Calculated density and volume per atom of crystals that contain indium

For 8 crystals that contain indium we calculated the density and volume per atom with CHGNet 0.3.0, running the chgnet package, and the results are summarised below. Note on the columns: the mean atomic mass is taken from the formula, not calculated.

```
crystal,structure,density (g/cm³),mean atomic mass (u),volume per atom (Å³)
GaIn3Bi4,P-43m,6.7,156,38.5
GaIn3Sb4,P-43m,5.4,113,34.9
In2SbAs,P3m1,5.4,107,32.7
GaIn3As4,P-43m,5.3,89,28.0
Al3InAs4,R3m,4.1,62,24.9
GaIn3P4,P-43m,4.6,67,24.5
Al2In2P3N,P3m1,3.9,49,20.7
LiIn2Rh,Heusler,8.1,85,17.5
```

In most cases a crystal with a larger volume per atom also has a higher mean atomic mass. Not every pair fits. Al3InAs4 has a volume per atom of 24.9 Å³ and LiIn2Rh one of 17.5 Å³, yet the mean atomic mass of Al3InAs4 (62 u) is lower than that of LiIn2Rh (85 u). The volume per atom ranges from 17.5 Å³ for LiIn2Rh to 38.5 Å³ for GaIn3Bi4.